For each of 9 crystals that contain sulfur, the maximum zone-centre phonon frequency without LO shift and mean nearest-neighbour distance were calculated with r2SCAN+D3(BJ), using the unnamed code, and are entered in the table.

| crystal | max. phonon at Γ, no LO shift (cm⁻¹) | mean nearest-neighbour distance (Å) |
|---|---|---|
| Zn4CdSe4S (Imm2) | 300.99 | 2.4316 |
| AsS2 (C2/m) | 489.29 | 2.1830 |
| H10C14SNO (P2_1/c) | 3230.95 | 1.1736 |
| TaS2 (P6_3/mmc) | 407.71 | 2.4658 |
| ZrS3 (P2_1/m) | 540.62 | 2.3359 |
| GeSeS (P2/m) | 359.56 | 2.4580 |
| NbSn3S8 (P-3m1) | 342.18 | 2.5225 |
| CuBS2 (I-42d) | 664.67 | 2.0176 |
| Ti3SeS5 (R3) | 373.23 | 2.4253 |

H10C14SNO has the highest maximum zone-centre phonon frequency without LO shift, at 3230.95 cm⁻¹. Zn4CdSe4S has the lowest, at 300.99 cm⁻¹. The mean nearest-neighbour distance broadly runs against the maximum zone-centre phonon frequency without LO shift: a higher maximum zone-centre phonon frequency without LO shift usually comes with a smaller mean nearest-neighbour distance. The trend fails for TaS2 and Zn4CdSe4S. Although the maximum zone-centre phonon frequency without LO shift of TaS2 is higher (407.71 cm⁻¹, against 300.99 cm⁻¹), its mean nearest-neighbour distance is larger, at 2.4658 Å against 2.4316 Å.